**Calculated effective electron mass and minimum direct gap of crystals that contain zirconium**

Calculations with r2SCAN in VASP give the effective electron mass and minimum direct gap listed below for 7 crystals that contain zirconium. The structures entering these calculations were taken from an earlier relaxation with PBE.

```
crystal             electron mass (mₑ)  minimum direct gap (eV)
ZrHfGe2O8 (C2/m)                 0.359                     1.93
Zr2TiSiO8 (P-4m2)                0.464                     2.60
Zr2TiSiO8 (I-4m2)                1.642                     3.96
NaLaZr2O6 (Pmm2)                 0.946                     4.30
Sr2ZrSi2O8 (P4bm)                0.502                     4.45
ZrSiGeO6 (P2)                    0.763                     5.05
ZrHfSiGeO8 (I-4m2)               1.671                     5.32
```

The minimum direct gap ranges from 1.93 eV for ZrHfGe2O8 to 5.32 eV for ZrHfSiGeO8. As a general tendency, the effective electron mass is larger where the minimum direct gap is larger. The tendency does not hold for every pair. For Sr2ZrSi2O8, the minimum direct gap is larger than for Zr2TiSiO8 (I-4m2) (4.45 eV and 3.96 eV), but the effective electron mass is smaller (0.502 mₑ and 1.642 mₑ).